Table of films with (100) faces with density of states near the Fermi level and work function

Here are 10 films with (100) faces with their density of states near the Fermi level and work function. These values come from MS2 calculations run in GPAW. The crystal structures were relaxed beforehand with PBE, not with the method used for these values.

```
crystal,crystal structure,film,DOS within 0.2 eV of the Fermi level (states/eV per atom),work function (eV)
CoNi3Si4(100),–,"8 Å, Si at the surface",0.430,5.1
CoNi3Si3Sn(100),–,"8 Å, Sn at the surface",0.365,4.8
Au3Bi(100),Pmmn,7.0 Å,0.433,4.6
NiPdGe2(100),Pmn2_1,7.1 Å,0.473,4.6
Al4CuPt(100),I422,9.2 Å,0.354,4.3
InBi(100),P4/nmm,14.9 Å,0.424,4.1
TiGe2(100),Fddd,6.3 Å,0.819,4.1
HfTiSi2(100),–,"7 Å, Ti at the surface",0.535,3.8
ZrTiSi2(100),–,"8 Å, Ti at the surface",0.509,3.7
BaSn(100),Cmcm,8.1 Å,1.089,3.2
```

In this set, BaSn(100) has the highest density of states near the Fermi level, 1.089 states/eV per atom, and Al4CuPt(100) the lowest, 0.354 states/eV per atom. As a rough rule, crystals with a larger work function here tend to have a lower density of states near the Fermi level, though not in every case. Compare CoNi3Si4(100) with Al4CuPt(100). Although CoNi3Si4(100) has the larger work function, 5.1 eV against 4.3 eV, its density of states near the Fermi level of 0.430 states/eV per atom is higher than that of Al4CuPt(100), 0.354 states/eV per atom. Another exception: NiPdGe2(100) has a larger work function than InBi(100) (4.6 eV against 4.1 eV), but its density of states near the Fermi level is higher, 0.473 states/eV per atom compared with 0.424 states/eV per atom.